Table of density of states near the Fermi level and Fermi velocity for crystals of space group Fm-3m that contain gallium

Below are density of states near the Fermi level and Fermi velocity for 9 crystals of space group Fm-3m that contain gallium. They come from calculations with PBEsol, carried out in VASP.

```
crystal  DOS within 0.2 eV of the Fermi level (states/eV per atom)  mean Fermi velocity (×10⁵ m/s)
GaNi3                                                        0.772                             3.1
GaOs3                                                        1.020                             2.9
Eu3Ga                                                        0.984                             2.4
Ga3Au                                                        0.318                            11.1
GaRu3                                                        0.891                             2.3
Ca3Ga                                                        0.716                             3.8
Li3Ga                                                        0.388                             8.2
Sr3Ga                                                        0.815                             3.4
Ti3Ga                                                        1.219                             2.1
```

In most pairs of crystals, the one with the higher Fermi velocity has the lower density of states near the Fermi level. GaOs3 and GaRu3 go against this tendency. GaOs3 has the higher Fermi velocity (2.9 ×10⁵ m/s against 2.3 ×10⁵ m/s), yet its density of states near the Fermi level is higher (1.020 states/eV per atom against 0.891 states/eV per atom).